We calculated the band gaps of 15 crystals that contain lanthanum. The method was PBEsol, and the program was CP2K. The crystal structures were relaxed beforehand with r2SCAN. The calculations do not give the mean atomic mass. We obtain it from the formula.

```
crystal           structure  mean atomic mass (u)  band gap (eV)
LaAl2RuO6               R32                    39           0.00
LaAlO3     cubic perovskite                    43           3.21
LaMg2TaO6            P4/mmm                    46           0.00
LaNbSn2O6               R-3                    57           1.98
NaLaHf2O6            P4/mmm                    61           3.49
KLaHf2O6               Amm2                    63           3.41
LaMg2Zn2             I4/mmm                    64           0.00
LaTaO4               Cmc2_1                    64           3.35
La2O3                  Pbcn                    65           3.80
La2O3                 P-3m1                    65           3.73
LaCuSeO              P4/nmm                    74           1.42
LaNi4Pd                Cmmm                    80           0.00
La2AsN               P4/mmm                    92           0.00
LaNi2Pd3               Cmmm                    96           0.00
La3Lu                  Imm2                   148           0.00
```

KLaHf2O6 and LaMg2Zn2 are close in mean atomic mass, with 63 u and 64 u. In band gap they are far apart, at 3.41 eV and 0.00 eV. We see no clear link between the mean atomic mass and the band gap in these data. Split the table in two. The 10 crystals that contain oxygen have a mean band gap of 2.44 eV. The remaining ones average 0.00 eV. The band gaps here come from PBEsol. They are usually smaller than measured ones.